Here we turn to 14 crystals of three elements. Their density and mean nearest-neighbour distance, as listed in the table, come from calculations with SevenNet-0+D3(BJ) performed in SevenNet. The mean atomic mass is not a calculated result. It follows directly from the chemical formula.

\begin{tabular}{lrrrr}
\hline
crystal & structure & density (g/cm³) & mean atomic mass (u) & mean nearest-neighbour distance (Å) \\
\hline
Ti2SiO6 & C222 & 2.279 & 24.42 & 1.7122 \\
Sc2Br3Cl3 & R3 & 3.290 & 54.50 & 2.5492 \\
AlGaO3 & Cc & 3.455 & 28.94 & 1.7490 \\
Ga3AlAs4 & P-43m & 4.865 & 66.98 & 2.4532 \\
ZnBe3Te4 & P-43m & 5.404 & 75.35 & 2.4483 \\
Ga3AlN4 & P-43m & 5.406 & 36.52 & 1.9160 \\
Ga4Sb3As & Amm2 & 5.492 & 89.89 & 2.5584 \\
BaTeO3 & P2\_1/m & 5.518 & 62.59 & 2.0667 \\
ZnSnN2 & P2\_1/c & 6.163 & 53.03 & 2.0374 \\
AgReO4 & I4\_1/a & 6.881 & 59.68 & 1.8916 \\
ZrHf2Se6 & P-3m1 & 7.043 & 102.45 & 2.6775 \\
CdHg2Te3 & P3m1 & 7.070 & 149.40 & 2.8310 \\
Mo2TeSe3 & P3m1 & 7.263 & 92.74 & 2.5684 \\
HfSiO4 & I4\_1/a & 7.728 & 45.10 & 1.7392 \\
\hline
\end{tabular}

At the upper end of the mean nearest-neighbour distance values stands CdHg2Te3 with 2.8310 Å. The lower end is held by Ti2SiO6, with 1.7122 Å. Where the mean nearest-neighbour distance is larger, the mean atomic mass is usually higher too. The tendency is not without exceptions. Thus Sc2Br3Cl3 has a larger mean nearest-neighbour distance than ZnBe3Te4 (2.5492 Å against 2.4483 Å), yet its mean atomic mass is lower: 54.50 u compared with 75.35 u.